### Calculated minimum direct gaps of crystals of three elements

Listed below are the minimum direct gaps of 9 crystals of three elements, as calculated with revPBE+D3(BJ) using CP2K 2026.2. All calculations were performed on structures previously relaxed with PBEsol. The mean atomic mass depends only on the chemical formula and is therefore not a result of the calculations.

| crystal | minimum direct gap (eV) | mean atomic mass (u) |
|---|---|---|
| BPO4 (P1) | 5.6 | 17.63 |
| MgZnO2 (Pmc2_1) | 2.2 | 30.42 |
| RbBSe3 (P2_1/c) | 1.7 | 66.64 |
| Zn2SeS (R3m) | 1.6 | 60.45 |
| ZnGeN2 (Pna2_1) | 1.9 | 41.51 |
| NaInO2 (R-3m) | 2.3 | 42.45 |
| CuAgS (Cmcm) | 0.3 | 67.83 |
| Mg2SeS (R-3m) | 2.6 | 39.91 |
| AlIn2As3 (I-4m2) | 0.4 | 80.23 |

Where the mean atomic mass is higher, the minimum direct gap is mostly smaller. This trend is not followed by RbBSe3 and Zn2SeS. For RbBSe3, the mean atomic mass is 66.64 u and the minimum direct gap is 1.7 eV, while for Zn2SeS they are 60.45 u and 1.6 eV. Thus the mean atomic mass of RbBSe3 is higher, but its minimum direct gap is larger. Of the crystals listed, BPO4 has the largest minimum direct gap (5.6 eV) and CuAgS the smallest minimum direct gap (0.3 eV).